### The minimum direct gaps of crystals of three elements

The table lists the minimum direct gaps of 8 crystals of three elements, calculated with revPBE+D3(BJ) in GPAW. Structural relaxation had been carried out separately, with r2SCAN. Only the mean atomic mass is taken directly from the formula.

| crystal | mean atomic mass (u) | minimum direct gap (eV) |
|---|---|---|
| GaAl3As4 (Cm) | 56.29 | 1.176 |
| Si7SnC8 (P3m1) | 25.71 | 2.499 |
| Cd3HgS4 (P3m1) | 83.26 | 0.732 |
| AgInTe2 (I-42d) | 119.47 | 0.219 |
| LiCuS (P6_3/mmc) | 34.18 | 0.919 |
| AlAgTe2 (I-42d) | 97.51 | 1.246 |
| Zn2CdS3 (P3m1) | 56.56 | 1.554 |
| GaAgTe2 (I-42d) | 108.20 | 0.403 |

As a tendency, crystals whose minimum direct gap is larger have a lower mean atomic mass. An exception is AlAgTe2: its minimum direct gap is larger than that of LiCuS (1.246 eV against 0.919 eV), yet its mean atomic mass is higher (97.51 u against 34.18 u). In the table, the largest minimum direct gap belongs to Si7SnC8 (2.499 eV) and the smallest minimum direct gap to AgInTe2 (0.219 eV).